Calculations with PBE, carried out in the unnamed code, provide the defect formation energy, density of states near the Fermi level and maximum shift of a host atom of the 9 point defects in crystals that contain tungsten listed below.

```
crystal	crystal structure	defect	defect formation energy (eV)	DOS within 0.4 eV of the Fermi level (states/eV per atom)	max. shift of a host atom (Å)
WB	I4_1/amd	B vacancy, cell of 31 atoms	-0.327	0.335	0.0
NbWMo2	Cmm2	W vacancy, cell of 35 atoms	3.788	0.655	0.1
TaW2MoN4	P3m1	Mo-on-W antisite (site 1 of 2), cell of 32 atoms	-0.259	0.358	0.0
TiW2B6	R-3m	H interstitial, cell of 37 atoms	2.352	0.384	0.1
TaWN2	Imm2	Ta-on-W antisite, cell of 32 atoms	-2.097	0.350	0.0
W3Mo5N8	Cm	N vacancy (site 5 of 6), cell of 31 atoms	1.567	0.419	0.2
WSiC2	P3m1	Si-on-W antisite (site 2 of 3), cell of 48 atoms	-0.610	0.360	0.2
TiW2	Cmmm	Ti vacancy, cell of 35 atoms	3.442	0.950	0.1
W2SiC	P6_3/mmc	Si vacancy, cell of 31 atoms	0.836	0.472	0.1
```

As a rule, though not without exceptions, the crystals with the higher density of states near the Fermi level are also those with the higher defect formation energy. This does not hold for the Si vacancy in W2SiC and the H interstitial in TiW2B6. The density of states near the Fermi level is 0.472 states/eV per atom for the Si vacancy in W2SiC and 0.384 states/eV per atom for the H interstitial in TiW2B6, whereas the defect formation energy is 0.836 eV for the Si vacancy in W2SiC and 2.352 eV for the H interstitial in TiW2B6, so that the defect formation energy of the Si vacancy in W2SiC is lower. The 3 crystals that contain nitrogen have a mean defect formation energy of −0.263 eV, compared with 1.580 eV for the remaining crystals. The defect formation energy ranges from −2.097 eV for the Ta-on-W antisite in TaWN2 to 3.788 eV for the W vacancy in NbWMo2. All defects considered are neutral. Their energies are given for atoms exchanged with the pure elements.